We calculated the densities of states near the Fermi level of 12 crystals that contain silicon with RPBE as implemented in ABINIT 10.8.3, and the values are collected in the table. The geometries used here were taken from earlier relaxations with PBEsol. The mean atomic mass in the table was obtained from the chemical formula and was not a result of the calculations.

| crystal | structure | mean atomic mass (u) | DOS within 0.2 eV of the Fermi level (states/eV per atom) |
|---|---|---|---|
| Si7C | P3m1 | 26.1 | 0.09 |
| SiH4 | Cmcm | 6.4 | 0.12 |
| SiSn | P3m1 | 73.4 | 0.16 |
| SiGe | I-4m2 | 50.4 | 0.36 |
| SiSn | I-4m2 | 73.4 | 0.40 |
| SiPb | I-4m2 | 117.6 | 0.46 |
| ZrPtSi4 | Amm2 | 66.4 | 0.46 |
| TiV2WSi4 | Pmm2 | 55.7 | 0.48 |
| TaSi | I-4m2 | 104.5 | 0.50 |
| Ti3WSi4 | Pmmm | 55.0 | 0.54 |
| Ti2TaVSi4 | Pmmm | 55.0 | 0.57 |
| Ti3VSi4 | Pmmm | 38.4 | 0.65 |

The density of states near the Fermi level and the mean atomic mass did not show any consistent trend with respect to each other in this set. Moving down the group gave a continuous increase in the density of states near the Fermi level (SiGe 0.36 states/eV per atom, SiSn (I-4m2) 0.40 states/eV per atom, SiPb 0.46 states/eV per atom).